**Table of bulk modulus, longitudinal speed of sound and minimum direct gap for crystals that contain nitrogen**

Each row of the table corresponds to one of 12 crystals that contain nitrogen and gives its bulk modulus, longitudinal speed of sound and minimum direct gap. The values were calculated with PBEsol using VASP. It should be kept in mind that calculations like these cannot tell whether all of the crystals can be made, and some of them have so far existed only on paper.

```json
[
  {"crystal": "Si5SnN8 (I-4)", "bulk modulus (GPa)": 234.59, "longitudinal speed of sound (km/s)": 9.6, "minimum direct gap (eV)": 3.42},
  {"crystal": "LiNO3 (R-3c)", "bulk modulus (GPa)": 43.81, "longitudinal speed of sound (km/s)": 5.8, "minimum direct gap (eV)": 3.39},
  {"crystal": "HfSi4GeN8 (F-43m)", "bulk modulus (GPa)": 264.46, "longitudinal speed of sound (km/s)": 8.7, "minimum direct gap (eV)": 3.19},
  {"crystal": "ScAl3Ga2N6 (C2/m)", "bulk modulus (GPa)": 239.32, "longitudinal speed of sound (km/s)": 9.4, "minimum direct gap (eV)": 2.95},
  {"crystal": "Y2C3N6 (C2/m)", "bulk modulus (GPa)": 109.05, "longitudinal speed of sound (km/s)": 6.9, "minimum direct gap (eV)": 2.55},
  {"crystal": "HfTiN2O (I4mm)", "bulk modulus (GPa)": 170.28, "longitudinal speed of sound (km/s)": 6.3, "minimum direct gap (eV)": 1.33},
  {"crystal": "Sc5InN6 (P-3m1)", "bulk modulus (GPa)": 207.93, "longitudinal speed of sound (km/s)": 8.8, "minimum direct gap (eV)": 1.18},
  {"crystal": "Y2AlInN4 (P3m1)", "bulk modulus (GPa)": 129.28, "longitudinal speed of sound (km/s)": 6.0, "minimum direct gap (eV)": 1.14},
  {"crystal": "Y2AlN3 (Immm)", "bulk modulus (GPa)": 179.60, "longitudinal speed of sound (km/s)": 7.6, "minimum direct gap (eV)": 1.06},
  {"crystal": "MgSnN2 (I-42d)", "bulk modulus (GPa)": 128.90, "longitudinal speed of sound (km/s)": 6.4, "minimum direct gap (eV)": 1.03},
  {"crystal": "Zr3N4 (Fd-3m)", "bulk modulus (GPa)": 216.74, "longitudinal speed of sound (km/s)": 7.5, "minimum direct gap (eV)": 0.68},
  {"crystal": "Y2ScGaN4 (P2/m)", "bulk modulus (GPa)": 178.32, "longitudinal speed of sound (km/s)": 7.3, "minimum direct gap (eV)": 0.42}
]
```

A higher bulk modulus mostly goes together with a higher longitudinal speed of sound in this set, with some exceptions. Set against Si5SnN8, HfSi4GeN8 breaks the pattern: with 264.46 GPa its bulk modulus is higher than the 234.59 GPa of Si5SnN8, but with 8.7 km/s its longitudinal speed of sound is lower than the 9.6 km/s of Si5SnN8. The longitudinal speed of sound ranges from 5.8 km/s for LiNO3 up to 9.6 km/s for Si5SnN8. Taken together, the 3 crystals in the table that contain scandium reach a mean longitudinal speed of sound of 8.5 km/s, while the others average 7.2 km/s.